### Crystals that contain gallium: calculated density and refractive index at 589 nm

The table below lists the density and refractive index at 589 nm of 12 crystals that contain gallium, all of which were calculated with PBEsol in GPAW.

| crystal | structure | density (g/cm³) | refractive index at 589 nm |
|---|---|---|---|
| GaAs | wurtzite | 5.218 | 4.4 |
| AlGaSbAs | Pmm2 | 4.716 | 4.2 |
| GaInSbAs | Pmm2 | 5.573 | 3.8 |
| AlGaTeSeS | Cc | 4.187 | 3.2 |
| AlGaTeS2 | Imm2 | 3.804 | 3.2 |
| GaCuSe2 | I-42d | 5.568 | 3.1 |
| Al3GaTe2Se2S2 | P1 | 3.939 | 3.1 |
| GaInCu2S4 | I-42m | 4.646 | 3.0 |
| GaInS3 | Cc | 3.920 | 2.9 |
| Li8Al3GaRh4 | P-43m | 4.846 | 1.7 |
| Li4AlGaRh2 | P-4m2 | 5.194 | 1.6 |
| Li8AlGa3Rh4 | P-43m | 5.542 | 1.6 |

Sorting the crystals by refractive index at 589 nm does not bring their density into any recognizable order. The mean refractive index at 589 nm amounts to 1.6 among the 3 crystals that contain lithium and to 3.4 among the remaining ones.